### Surface energy, ionisation energy and band gap for a set of films that contain oxygen

This table covers 13 films that contain oxygen. The surface energy, ionisation energy and band gap shown for each were calculated with WC, with SIESTA as the code.

| crystal | crystal structure | film | surface energy (J/m²) | ionisation energy (eV) | band gap (eV) |
|---|---|---|---|---|---|
| LaNbO4(001) | I4_1/a | 5.7 Å | 0.74 | 6.622 | 4.0 |
| K2HBrO(100) | P2_1/m | 6.3 Å | 0.21 | 4.280 | 3.8 |
| YScO3(010) | P2_1/m | 7.5 Å | 1.31 | 4.599 | 3.6 |
| HfTiO4(100) | I-4m2 | 7.8 Å | 0.81 | 6.737 | 3.0 |
| Sr2SnO4(110) | Cmce | 13.0 Å | 1.21 | 5.020 | 2.2 |
| BaO(001) | rock salt | 11.0 Å | 0.50 | 2.439 | 2.1 |
| TiO2(100) | rutile | 7.0 Å | 0.99 | 7.681 | 2.1 |
| La4Y2O9(100) | C2/m | 13.5 Å | 1.56 | 3.302 | 1.9 |
| CaO2(010) | C2/c | 5.3 Å | 1.52 | 2.775 | 1.9 |
| In2O3(0001) | R-3c | 9.7 Å | 1.23 | 7.044 | 1.4 |
| SnSiO4(010) | Cmmm | 12.9 Å | 1.25 | 7.384 | 1.2 |
| Rh2O3(0001) | R-3c | 7.0 Å | 1.61 | 4.783 | 0.3 |
| SnO2(001) | rutile | 8.0 Å | 2.04 | 6.382 | 0.3 |

For the surface energy, the range runs from 0.21 J/m² for K2HBrO(100) up to 2.04 J/m² for SnO2(001). The surface energy and the band gap mostly move in opposite directions here. A crystal with a higher surface energy usually has a smaller band gap.

The trend does not hold for YScO3(010) and BaO(001). The surface energy is 1.31 J/m² for YScO3(010) and 0.50 J/m² for BaO(001), while the band gap is 3.6 eV for YScO3(010), which is larger than the 2.1 eV of BaO(001). Among the 3 crystals that contain tin, the mean surface energy comes to 1.50 J/m². The other crystals reach a mean of 1.05 J/m².